Here 7 crystals of space group P2_1/m are compared by their minimum direct gap and effective hole mass, each value calculated with PBE as implemented in Quantum ESPRESSO 7.5.

| crystal | minimum direct gap (eV) | hole mass (mₑ) |
|---|---|---|
| Ge2SiN4 | 2.722 | 1.40 |
| Si2GeN4 | 3.634 | 1.15 |
| CaMgH4 | 3.149 | 1.05 |
| LaLuSe3 | 1.448 | 0.64 |
| Sc3InN4 | 0.957 | 0.57 |
| Al2AsP | 0.448 | 0.26 |
| SiGe | 0.673 | 0.13 |

Minimum direct gap and effective hole mass tend to move together here, a larger minimum direct gap mostly coming with a larger effective hole mass. Compare Si2GeN4 with Ge2SiN4. With 3.634 eV against 2.722 eV, Si2GeN4 has the larger minimum direct gap, and still its effective hole mass is smaller: 1.15 mₑ against 1.40 mₑ. At the top of the range stands Si2GeN4, with a minimum direct gap of 3.634 eV. At the bottom stands Al2AsP, with 0.448 eV.